Mean nearest-neighbour distance, elastic constant C13 and longitudinal speed of sound for crystals that contain tellurium

Here we look at 7 crystals that contain tellurium. Their mean nearest-neighbour distance, elastic constant C13 and longitudinal speed of sound were calculated with SevenNet-0, using SevenNet, and are collected in the table. No calculation is needed for the mean atomic mass, which is determined by the formula alone.

| crystal | structure | mean nearest-neighbour distance (Å) | mean atomic mass (u) | C13 (GPa) | longitudinal speed of sound (km/s) |
|---|---|---|---|---|---|
| MgCd3Te2Se2 | P3m1 | 2.7198 | 97 | 29 | 3.3 |
| Mg7HgTe2S6 | P3m1 | 2.5129 | 51 | 29 | 4.5 |
| Zn6TeSe5 | P3m1 | 2.5007 | 76 | 35 | 4.0 |
| Ti4TeSe3 | P-6m2 | 2.6222 | 69 | 84 | 4.8 |
| MgHgTeSe | P3m1 | 2.6755 | 108 | 31 | 3.0 |
| Mn3TeS2 | P3m1 | 2.4857 | 59 | 42 | 4.4 |
| SnPb3Te4 | P4/mmm | 3.2435 | 156 | 8 | 3.0 |

In this set, no crystal has an elastic constant C13 above that of Ti4TeSe3 (84 GPa), and none has one below that of SnPb3Te4 (8 GPa). Here the mean nearest-neighbour distance and the elastic constant C13 tend to move in opposite directions. Not every pair follows this. Although Ti4TeSe3 has a larger mean nearest-neighbour distance than Zn6TeSe5 (2.6222 Å against 2.5007 Å), its elastic constant C13 is higher (84 GPa against 35 GPa).